Listed below are the distance to the site's neighbours, change in volume per atom and maximum gap near the Fermi level of 7 point defects in crystals that contain phosphorus. The values were calculated with the unnamed plane-wave code at the r2SCAN+D3(BJ)-ATM level.

| crystal | crystal structure | defect | mean distance to neighbours (Å) | change in volume (%) | max. gap near the Fermi level (eV) |
|---|---|---|---|---|---|
| MgSiP2 | I-42d | Be-doped, cell of 40 atoms | 2.28 | -1.9 | 1.6 |
| NaZnP | P4/nmm | Cu-doped, +3% biaxial strain in the (001) plane, cell of 24 atoms | 2.50 | -0.3 | 0.7 |
| Al5Ga3AsP7 | R3m | Zn-doped, cell of 48 atoms | 2.36 | -0.1 | 1.5 |
| Ga4AsP3 | Amm2 | Ge-doped, cell of 32 atoms | 2.41 | 0.4 | 1.3 |
| Ba3BPO3 | P6_3/mmc | Si-doped, cell of 48 atoms | 3.47 | 0.4 | 1.3 |
| Be3P2 | Ia-3 | Mg-doped, cell of 40 atoms | 2.42 | 2.3 | 1.2 |
| Mg2PN3 | Cmc2_1 | As-doped, cell of 36 atoms | 2.16 | 6.3 | 3.2 |

With 3.2 eV, the maximum gap near the Fermi level of As-doped Mg2PN3 is the largest in the set. The smallest maximum gap near the Fermi level, 0.7 eV, is calculated for Cu-doped NaZnP. Crystals with a larger maximum gap near the Fermi level tend to show a smaller distance to the site's neighbours. This tendency is not followed by Si-doped Ba3BPO3 and Mg-doped Be3P2. Although the maximum gap near the Fermi level of Si-doped Ba3BPO3 is larger (1.3 eV against 1.2 eV), its distance to the site's neighbours of 3.47 Å is larger than the 2.42 Å of Mg-doped Be3P2.